**Calculated density, formation energy and volume per atom for crystals that contain tin**

This table reports the density, formation energy and volume per atom of 8 crystals that contain tin, calculated with PBEsol using GPAW.

```
crystal              density (g/cm³)  formation energy (eV/atom)  volume per atom (Å³)
Si3Ge5Sn3C (P3m1)                5.0                       0.265                 22.69
TaPt2SnTe8 (P2/m)                8.9                      -0.234                 26.66
AlSn3N (Pm-3m)                   6.4                       0.452                 20.67
Ge2Sn4Se3S3 (P2/m)               5.7                      -0.369                 23.31
TiSnO3 (I4/m)                    5.1                      -2.366                 14.08
SiSn3 (P3m1)                     5.2                       0.119                 30.57
Ge2Sn2Te2SeS (P4mm)              5.9                      -0.244                 26.39
SrCaSn2O6 (Fm-3m)                5.8                      -2.230                 13.14
```

At the upper end of the range of density lies TaPt2SnTe8 with 8.9 g/cm³, and at the lower end Si3Ge5Sn3C with 5.0 g/cm³. Here the volume per atom and the density appear to be largely unrelated.

All densities here are computed as the mean atomic mass over the volume per atom. Masses are in u and volumes in Å³, so a factor of 1.6605 converts the quotient to g/cm³. Close agreement in volume per atom between TaPt2SnTe8 (26.66 Å³) and Ge2Sn2Te2SeS (26.39 Å³) is not matched by their density, which is 8.9 g/cm³ and 5.9 g/cm³.